Calculated density and bulk modulus of crystals of four elements

For 15 crystals of four elements, the density and bulk modulus given below were calculated at the PET-OMat-S level using UPET 0.3.1.

```
crystal      structure  density (g/cm³)  bulk modulus (GPa)
TiPtRuW           P4mm            14.04                 208
RhRu3W2Mo2          Pm            13.45                 260
Ni3Pt5Si3Ge         Pm            12.71                 169
Mn3In2Re3C2       Pmmm            11.95                 152
ZrHfNiP         P2_1/m             9.06                 156
TaVAsP            Imm2             8.95                 162
In2Ni3PBr          R3m             7.13                  69
Zr2TiTaSi8        C222             5.66                 136
In4BiSbP2         Pmm2             5.52                  42
Ti3V2C2N3          R3m             5.47                 267
GaBAsN             R3m             5.35                 129
In2Cu2Se3S          C2             5.33                  56
AlGa2InSb4          Pc             5.03                  42
Al2In2BiP3        Amm2             4.62                  56
Ca2NbFeO6         Pmm2             4.16                  95
```

Of the crystals listed, 6 contain indium. Their mean bulk modulus is 70 GPa, while that of the others is 176 GPa. Bulk modulus and density broadly go together in this set, with a higher bulk modulus usually matched by a higher density. Ti3V2C2N3 and Mn3In2Re3C2 run against this tendency. The bulk modulus of Ti3V2C2N3 is higher (267 GPa against 152 GPa), yet its density is lower (5.47 g/cm³ against 11.95 g/cm³).